**Point defects in crystals that contain nickel: density of states near the Fermi level, maximum shift of a host atom and outward shift of the neighbours**

Using PBEsol in VASP, we calculated the density of states near the Fermi level, maximum shift of a host atom and outward shift of the neighbours of 7 point defects in crystals that contain nickel, and the results are listed below.

| crystal | crystal structure | defect | DOS within 0.4 eV of the Fermi level (states/eV per atom) | max. shift of a host atom (Å) | mean outward shift of neighbours (Å) |
|---|---|---|---|---|---|
| NiRhAs | P4/nmm | As-on-Ni antisite, cell of 24 atoms | 0.39 | 0.24 | 0.049 |
| TaNi5 | F-43m | Ni-on-Ta antisite, cell of 24 atoms | 1.26 | 0.04 | 0.004 |
| Ti2CoNi3Si6 | Amm2 | Ni-on-Si antisite (next to 2 Co, 2 Ni, 4 Si and 2 Ti), cell of 24 atoms | 0.48 | 0.19 | −0.024 |
| Al4CoNiRu2 | R-3m | Co-on-Ni antisite, cell of 32 atoms | 0.30 | 0.03 | −0.029 |
| ZnNi | P4/mmm | Zn vacancy, cell of 31 atoms | 0.41 | 0.06 | −0.039 |
| CoNiSi4 | P4/mmm | Ni vacancy, cell of 23 atoms | 0.24 | 0.06 | −0.060 |
| CoNi3Si8 | I4/mmm | Ni vacancy (site 1 of 2), cell of 23 atoms | 0.27 | 0.11 | −0.104 |

Of all entries, the Ni-on-Ta antisite in TaNi5 has the highest density of states near the Fermi level at 1.26 states/eV per atom, and the Ni vacancy in CoNiSi4 has the lowest density of states near the Fermi level at 0.24 states/eV per atom. On the whole, density of states near the Fermi level and outward shift of the neighbours go together here: where the density of states near the Fermi level is higher, the outward shift of the neighbours is usually larger too.

Exceptions exist. For the Ni-on-Si antisite in Ti2CoNi3Si6, the density of states near the Fermi level is 0.48 states/eV per atom and the outward shift of the neighbours −0.024 Å, for the As-on-Ni antisite in NiRhAs they are 0.39 states/eV per atom and 0.049 Å, so the density of states near the Fermi level of the Ni-on-Si antisite in Ti2CoNi3Si6 is higher while its outward shift of the neighbours is smaller. Of the crystals listed, 4 contain cobalt. Their mean density of states near the Fermi level is 0.32 states/eV per atom, while the others have a mean of 0.69 states/eV per atom.